## Point defects in crystals that contain antimony and their maximum shift of a host atom and outward shift of the neighbours

The numbers below are calculated, not measured. They give maximum shift of a host atom and outward shift of the neighbours for 12 point defects in crystals that contain antimony, from PET-OMat-S+D3(BJ) runs in UPET.

| crystal | crystal structure | defect | max. shift of a host atom (Å) | mean outward shift of neighbours (Å) |
|---|---|---|---|---|
| B2SbAs | P-4m2 | As-on-B antisite, cell of 32 atoms | 0.4 | 0.317 |
| GaIn2Sb2As | Pm | In-on-As antisite (next to 2 Ga and 2 In), cell of 24 atoms | 0.2 | 0.084 |
| NbFeSb | half-Heusler | Sb-on-Nb antisite, cell of 24 atoms | 0.0 | 0.033 |
| ScSb3Te2Se4 | R3m | Se vacancy (next to 3 Sb and 3 Sc), cell of 29 atoms | 0.3 | 0.006 |
| Y3Au3Sb4 | I-43d | Y vacancy, cell of 39 atoms | 0.1 | -0.025 |
| Bi3SbTe6 | R3m | Te vacancy (site 2 of 6), cell of 29 atoms | 0.1 | -0.055 |
| Li3Sb | P6_3/mmc | Li vacancy (11-fold site), +2.4% biaxial strain in the (0001) plane, cell of 23 atoms | 0.2 | -0.067 |
| Sb2Te2Se | R-3m | Se vacancy, +2% biaxial strain in the (0001) plane, cell of 34 atoms | 0.2 | -0.084 |
| BiSb3Te5Se | Cm | Te vacancy (site 3 of 5), cell of 29 atoms | 0.1 | -0.092 |
| Sb2Te3 | – | Sb-on-Te antisite (3-fold site), sheet, cell of 45 atoms | 0.1 | -0.105 |
| Al3In3Sb4As2 | P3m1 | Al-on-In antisite (site 1 of 3), cell of 48 atoms | 0.2 | -0.135 |
| MgZnGe2Sb4 | I-4 | Ge vacancy (site 2 of 2), cell of 31 atoms | 0.6 | -0.605 |

In this set, maximum shift of a host atom and outward shift of the neighbours look unrelated. For outward shift of the neighbours, the As-on-B antisite in B2SbAs is at the top with 0.317 Å. The Ge vacancy in MgZnGe2Sb4 is at the bottom with -0.605 Å. Group the crystals by whether they contain arsenic. The 3 that do have a mean outward shift of the neighbours of 0.089 Å. The others come to -0.110 Å.